These are calculated values, not measured ones: volume per atom and density for 12 crystals that contain lead, computed with MACE-MPA-0 using MACE. The calculations do not produce the mean atomic mass. It is taken from the formula.

```
crystal             volume per atom (Å³)  mean atomic mass (u)  density (g/cm³)
Mg4PbTe4Se (R3m)                  35.275                 89.38             4.21
Ca2MgGe2Pb (I-4)                  28.394                 76.15             4.45
SiGe2PbSe5 (Cm)                   25.819                 86.16             5.54
Sc2SnPbO6 (P4/mmm)                14.802                 51.18             5.74
ZnPbTeS (R3m)                     30.780                108.06             5.83
SiGe2Pb (R3m)                     26.441                 95.14             5.97
NbPb2BiO6 (Pmm2)                  17.969                 81.23             7.51
GeSnPb4C4 (Imm2)                  20.394                106.82             8.70
HfTiPb2O6 (Amm2)                  13.977                 73.68             8.75
HfGePb2N4 (Cm)                    16.922                 90.19             8.85
HgPb2TeO6 (Fm-3m)                 15.087                 83.86             9.23
Ta4SnPbC4 (P3m1)                  16.713                109.78            10.91
```

There is a tendency for the volume per atom to be smaller where the density is higher. Compare GeSnPb4C4 with Sc2SnPbO6: at 8.70 g/cm³ against 5.74 g/cm³, the density of GeSnPb4C4 is higher, while its volume per atom of 20.394 Å³ is larger than the 14.802 Å³ of Sc2SnPbO6.

Although the atoms in GeSnPb4C4 take up more room, GeSnPb4C4 has the higher density because its atoms are heavier on average, 106.82 u compared with 51.18 u for Sc2SnPbO6. Since density is mean atomic mass over volume per atom, that accounts for it fully. Of these crystals, 4 contain oxygen. Their mean volume per atom is 15.459 Å³, while the others have a mean of 25.092 Å³.